Mean nearest-neighbour distance and density of states near the Fermi level of films with (100) faces

The table below lists mean nearest-neighbour distance and density of states near the Fermi level for 20 films with (100) faces. All values were calculated with PBEsol in VASP.

\begin{tabular}{lrrrr}
\hline
crystal & crystal structure & film & mean nearest-neighbour distance (Å) & DOS within 0.2 eV of the Fermi level (states/eV per atom) \\
\hline
Ag3Sb(100) & Pmmn & 4.8 Å & 2.90 & 0.21 \\
FeNi3(100) & Pmmn & 8.0 Å & 2.43 & 1.06 \\
NiCu5(100) & C2/m & 3.8 Å & 2.42 & 0.49 \\
Nb3V(100) & Pmma & 8.0 Å & 2.61 & 1.12 \\
SrSnP(100) & P4/nmm & 6.5 Å & 2.62 & 0.25 \\
Ru2SiC(100) & P2\_1 & 13.2 Å & 2.08 & 0.47 \\
Ti2Mo3(100) & C2/m & 12.7 Å & 2.58 & 1.16 \\
Co2W2BAs(100) & Pmn2\_1 & 5.1 Å & 2.16 & 0.90 \\
Mg3ZnCdO5(100) & – & 9 Å, Cd at the surface & 2.05 & 0.54 \\
HfTa4C5(100) & C2/m & 18.3 Å & 2.16 & 0.33 \\
ZrNiSi2(100) & Pmn2\_1 & 9.6 Å & 2.42 & 0.42 \\
CoIr2(100) & Immm & 4.0 Å & 2.47 & 1.66 \\
WSO(100) & Cmmm & 6.9 Å & 2.05 & 0.77 \\
HfTiSiC(100) & Pmn2\_1 & 4.6 Å & 2.16 & 0.63 \\
Co6Ir(100) & C2/m & 12.4 Å & 2.42 & 1.21 \\
LuOs2Si2(100) & I4/mmm & 6.2 Å & 2.49 & 0.77 \\
VCuTeO(100) & P4/nmm & 7.2 Å & 2.17 & 0.58 \\
VRuO4(100) & Cmmm & 6.5 Å & 1.85 & 0.47 \\
ZrSi(100) & Pnma & 3.5 Å & 2.55 & 0.91 \\
Cr2AlAs(100) & P2\_1 & 14.0 Å & 2.37 & 0.80 \\
\hline
\end{tabular}

There is no clear link between mean nearest-neighbour distance and density of states near the Fermi level among these crystals. Similar mean nearest-neighbour distance doesn't mean similar density of states near the Fermi level here. CoIr2(100) and LuOs2Si2(100) have 2.47 Å and 2.49 Å for the first, and 1.66 states/eV per atom and 0.77 states/eV per atom for the second.